The table lists the transverse speed of sound, formation energy and lattice parameter a of 16 crystals of space group Pm-3. All values were calculated with PET-OMAD-S in UPET 0.3.1.

```
crystal,transverse speed of sound (km/s),formation energy (eV/atom),a (Å)
GaMo6Bi,3.15,0.130,5.0297
AgPtMo6,2.76,0.120,4.9664
PtRhMo6,2.76,-0.058,4.9406
AlPtW6,2.71,-0.067,4.9703
GaMo6Sb,3.48,-0.082,4.9865
PtIrMo6,2.70,-0.104,4.9474
Ta6AlSb,2.34,-0.152,5.1976
GaMo6P,3.61,-0.243,4.8650
Nb6SnSb,2.73,-0.277,5.2489
Nb6AuPt,2.41,-0.288,5.1529
Mo6SiGe,3.65,-0.288,4.8827
Nb6IrSn,2.62,-0.288,5.1833
Nb6AlAs,2.81,-0.295,5.1206
Ta6GaPt,2.25,-0.297,5.1263
Ta6AlPt,2.33,-0.309,5.1343
Nb6AlPt,2.58,-0.328,5.1362
```

Transverse speed of sound and lattice parameter a mostly run in opposite directions. A higher transverse speed of sound usually comes with a smaller lattice parameter a. Nb6SnSb and Ta6GaPt go against this trend. The transverse speed of sound of Nb6SnSb is higher (2.73 km/s against 2.25 km/s). Yet its lattice parameter a is larger: 5.2489 Å against 5.1263 Å. For the 7 crystals that contain molybdenum, the transverse speed of sound averages 3.16 km/s. The remaining crystals average 2.53 km/s. For transverse speed of sound, Mo6SiGe stands at the top with 3.65 km/s. Ta6GaPt stands at the bottom with 2.25 km/s.